The table below lists the surface energy and density of states near the Fermi level of 9 films with (110) faces, all calculated with PBEsol in FLEUR.

| crystal | crystal structure | film | surface energy (J/m²) | DOS within 0.2 eV of the Fermi level (states/eV per atom) |
|---|---|---|---|---|
| TiN(110) | rock salt | 8.9 Å | 2.947 | 0.38 |
| AlCu(110) | P4/mmm | 3.9 Å | 1.330 | 0.39 |
| NiRuSi2(110) | P4/mmm | 4.1 Å | 1.366 | 0.42 |
| TiVN2(110) | P4/mmm | 10.3 Å | 1.297 | 0.68 |
| TaRe2(110) | I4/mmm | 6.7 Å | 3.047 | 0.96 |
| Al2RhRu(110) | P4/mmm | 4.2 Å | 2.555 | 1.01 |
| Fe3Co(110) | P4/mmm | 4.0 Å | 2.760 | 1.01 |
| HfW(110) | CsCl type | 11.6 Å | 2.317 | 1.36 |
| Ti(110) | fcc | 18.6 Å | 2.080 | 1.63 |

In this set of crystals, knowing the surface energy tells us little about the density of states near the Fermi level. The two show no clear connection. The highest density of states near the Fermi level in the table belongs to Ti(110) (1.63 states/eV per atom), the lowest to TiN(110) (0.38 states/eV per atom).